## Mean nearest-neighbour distance, band gap and density for a set of crystals of space group Fd-3m

Below you will find 20 crystals of space group Fd-3m, together with their mean nearest-neighbour distance, band gap and density. These numbers were calculated using Quantum ESPRESSO and WC. Unlike the other columns, the mean atomic mass is simply worked out from the formula of each crystal.

| crystal | mean nearest-neighbour distance (Å) | band gap (eV) | mean atomic mass (u) | density (g/cm³) |
|---|---|---|---|---|
| Ir | 2.675 | 0.00 | 192.2 | 20.91 |
| Pd | 2.693 | 0.00 | 106.4 | 11.35 |
| Hf3N4 | 2.104 | 0.83 | 84.5 | 10.75 |
| Cu | 2.471 | 0.00 | 63.5 | 8.78 |
| Co | 2.398 | 0.00 | 58.9 | 8.90 |
| Sn3N4 | 2.132 | 0.31 | 58.9 | 7.31 |
| SnO2 | 1.922 | 1.41 | 50.2 | 2.86 |
| CsAlO2 | 2.161 | 4.37 | 48.0 | 4.76 |
| Zr3N4 | 2.126 | 0.50 | 47.1 | 5.82 |
| ZnAl | 2.742 | 0.00 | 46.2 | 4.83 |
| Ge3N4 | 1.929 | 2.11 | 39.1 | 6.49 |
| RbAlO2 | 2.143 | 3.36 | 36.1 | 3.67 |
| ScAl | 2.909 | 0.00 | 36.0 | 3.15 |
| GeO2 | 1.721 | 2.75 | 34.9 | 2.77 |
| TiO2 | 1.805 | 3.36 | 26.6 | 1.83 |
| MgAl | 2.917 | 0.00 | 25.6 | 2.23 |
| KAlO2 | 2.135 | 2.95 | 24.5 | 2.52 |
| Si3N4 | 1.810 | 3.25 | 20.0 | 3.99 |
| LiAl | 2.740 | 0.00 | 17.0 | 1.78 |
| CO2 | 1.367 | 4.02 | 14.7 | 2.32 |

Look at KAlO2 2.95 eV, RbAlO2 3.36 eV, CsAlO2 4.37 eV. Here one element is replaced by the next one down its group each time, and the band gap goes up with every step. In most cases, a crystal whose band gap is larger has a smaller mean nearest-neighbour distance. Compare CsAlO2 with SnO2. Although CsAlO2 has the larger band gap of the two (4.37 eV and 1.41 eV), its mean nearest-neighbour distance of 2.161 Å is larger than the 1.922 Å of SnO2. Splitting the table in two is useful here: the 7 crystals that contain oxygen average 3.17 eV in band gap, and the others average 0.54 eV. With WC, calculated band gaps usually come out smaller than the measured values.